Calculated band gaps for 6 crystals of space group I-4m2 that contain selenium. Method: PBE. Code: Quantum ESPRESSO 7.5. Crystal structures: relaxed with PBEsol first. The values here were calculated on those. Mean atomic mass here is a formula value, not an output of the runs.

```
crystal    band gap (eV)  mean atomic mass (u)
GeBiSbSe4            0.0                 102.8
Hg5Te3Se2            0.0                 154.4
Mg5Te3Se2            2.1                  66.2
Zn5Te3Se2            1.1                  86.8
Zn3Se2S              1.6                  64.4
Cd3Te2Se             0.6                 111.9
```

Trend: higher mean atomic mass, smaller band gap. It holds for most rows, not all. Mg5Te3Se2 and Zn3Se2S go against this. Mean atomic mass: 66.2 u for Mg5Te3Se2, 64.4 u for Zn3Se2S. Band gap: 2.1 eV for Mg5Te3Se2, 1.6 eV for Zn3Se2S. So Mg5Te3Se2 has the higher mean atomic mass but the larger band gap.